Table of density of states near the Fermi level and Fermi velocity for crystals of space group R-3m

This data set lists the density of states near the Fermi level and Fermi velocity of 8 crystals of space group R-3m. All values were calculated with LDA in VASP.

| crystal | DOS within 0.2 eV of the Fermi level (states/eV per atom) | mean Fermi velocity (×10⁵ m/s) |
|---|---|---|
| ZnPd3 | 0.8 | 4.1 |
| NiPdO2 | 0.6 | 3.2 |
| V2CO | 0.5 | 4.1 |
| MgZrBi2 | 0.5 | 4.9 |
| Nb2BC | 0.4 | 5.0 |
| MgHfBi2 | 0.4 | 5.4 |
| PbC | 0.3 | 7.7 |
| Ti2CN | 0.3 | 6.2 |

There is a broad tendency for a higher Fermi velocity to go with a lower density of states near the Fermi level. One counter-example is ZnPd3, whose Fermi velocity of 4.1 ×10⁵ m/s is higher than the 3.2 ×10⁵ m/s of NiPdO2. Even so, its density of states near the Fermi level is higher, at 0.8 states/eV per atom compared with 0.6 states/eV per atom. Averaged over the 4 entries that contain carbon, the density of states near the Fermi level is 0.4 states/eV per atom, compared with 0.6 states/eV per atom for the rest.